**A comparison of crystals that contain indium by mean nearest-neighbour distance and maximum zone-centre phonon frequency without LO shift**

I used UPET 0.3.1 with PET-OMat-S to calculate the mean nearest-neighbour distance and maximum zone-centre phonon frequency without LO shift for 17 crystals that contain indium. The table gives the values I obtained.

| crystal | structure | mean nearest-neighbour distance (Å) | max. phonon at Γ, no LO shift (cm⁻¹) |
|---|---|---|---|
| BaIn | CsCl type | 3.7078 | 83 |
| In3Au7 | C2 | 2.8814 | 145 |
| InCuTe2 | R-3m | 2.8712 | 128 |
| MnInNiPd | F-43m | 2.7061 | 190 |
| In2Cu2AgAu | P-6m2 | 2.6983 | 172 |
| Ga3InSbAs3 | Pmm2 | 2.5478 | 244 |
| InNi3Bi | P-6m2 | 2.5473 | 238 |
| Al2GaIn2As5 | Imm2 | 2.5209 | 341 |
| GaIn3P4 | Amm2 | 2.4849 | 324 |
| Ga2In2SbP3 | Cm | 2.4800 | 331 |
| In2PN | Pmn2_1 | 2.2908 | 468 |
| In5C3N | P6_3mc | 2.2185 | 539 |
| Sc3AlInN5 | Imm2 | 2.1897 | 662 |
| InOF | Fddd | 2.1720 | 572 |
| Y3Al2InN6 | P31m | 2.0406 | 667 |
| InNiO3 | P4mm | 1.9627 | 672 |
| InAsO4 | Cmmm | 1.9084 | 729 |

I found the largest mean nearest-neighbour distance for BaIn, at 3.7078 Å, while the smallest belongs to InAsO4, at 1.9084 Å. When I compared the mean nearest-neighbour distance with the maximum zone-centre phonon frequency without LO shift, a larger mean nearest-neighbour distance was most of the time linked to a lower maximum zone-centre phonon frequency without LO shift. For In3Au7 and InCuTe2, the relation is reversed. The mean nearest-neighbour distance of In3Au7 is larger (2.8814 Å against 2.8712 Å), but its maximum zone-centre phonon frequency without LO shift is higher (145 cm⁻¹ against 128 cm⁻¹). Whether all of these crystals can be made is not something calculations of this kind can show, and some are known only on paper.